## Computed density and mean nearest-neighbour distance of crystals of space group Pn-3m

For 9 crystals of space group Pn-3m, the density and mean nearest-neighbour distance given below were calculated with r2SCAN using VASP 6.6.1.

| crystal | density (g/cm³) | mean nearest-neighbour distance (Å) |
|---|---|---|
| Cu2S | 4.5 | 2.13 |
| Zn3P2 | 4.8 | 2.45 |
| Zn3As2 | 5.7 | 2.54 |
| Cu2O3 | 5.8 | 2.01 |
| Zn3Sb2 | 5.9 | 2.72 |
| Hg2S | 6.5 | 2.63 |
| Co2SiGe3 | 7.2 | 2.39 |
| Zn3Bi2 | 7.5 | 2.81 |
| Hg3As2 | 9.1 | 2.81 |

In most pairs of crystals, the one whose density is higher also has the larger mean nearest-neighbour distance. Cu2O3 has a higher density than Zn3P2 (5.8 g/cm³ against 4.8 g/cm³), yet its mean nearest-neighbour distance is smaller, at 2.01 Å against 2.45 Å. Likewise, Co2SiGe3 and Zn3As2 do not follow the pattern. With 7.2 g/cm³, Co2SiGe3 has the higher density of the two, compared with 5.7 g/cm³ for Zn3As2, yet the mean nearest-neighbour distance of Co2SiGe3 (2.39 Å) is smaller than that of Zn3As2 (2.54 Å).